Calculated effective electron mass and minimum direct gap for crystals that contain scandium

Below are the effective electron mass and minimum direct gap of 6 crystals that contain scandium. Each value was computed with revPBE in FLEUR. Structural relaxation preceded the calculations and was done with PBEsol.

```
crystal,electron mass (mₑ),minimum direct gap (eV)
Sc3Al2N5 (C2/m),0.3,1.554
ScAl2InO6 (P-3m1),0.5,3.262
Sc3In2N5 (C2/m),0.6,1.695
Sc3InN4 (C2/m),0.5,1.476
Sc3GaN4 (C2/m),0.3,1.349
ScInN2 (R3m),0.2,1.456
```

Sorted by minimum direct gap, the crystals fall roughly into the same order by effective electron mass. A larger minimum direct gap usually comes with a larger effective electron mass. The tendency does not hold for Sc3Al2N5 and Sc3InN4. The minimum direct gap of Sc3Al2N5, 1.554 eV, is larger than that of Sc3InN4, 1.476 eV, but its effective electron mass, 0.3 mₑ, is smaller than the 0.5 mₑ of Sc3InN4. Although the minimum direct gap of Sc3InN4 (1.476 eV) is close to that of ScInN2 (1.456 eV), the effective electron mass of Sc3InN4 is 0.5 mₑ, clearly different from the 0.2 mₑ of ScInN2.